**Energy above the bulk and electron affinity of sheets that contain selenium**

We collect here the energy above the bulk and electron affinity of 7 sheets that contain selenium. Each value was computed with rVV10 using Quantum ESPRESSO 7.5.

```
crystal              form  energy above the bulk (J/m²)  electron affinity (eV)
Sc2TeSe2     single layer                          0.34                    4.74
PbAs2Te2Se2      2 layers                          0.45                    4.67
PtGeSe2S2    single layer                          0.45                    4.99
WSe2             2 layers                          0.48                    3.84
MoSe2            2 layers                          0.49                    4.22
GeSe             3 layers                          0.51                    3.82
Ge2SeS           4 layers                          0.52                    3.77
```

The energy above the bulk ranges from 0.34 J/m² for Sc2TeSe2 to 0.52 J/m² for Ge2SeS. Where the energy above the bulk is higher, the electron affinity is usually smaller. One exception concerns PtGeSe2S2 and Sc2TeSe2. Of the two, PtGeSe2S2 has the higher energy above the bulk, at 0.45 J/m² compared with 0.34 J/m². Its electron affinity of 4.99 eV is nevertheless larger than the 4.74 eV found for Sc2TeSe2.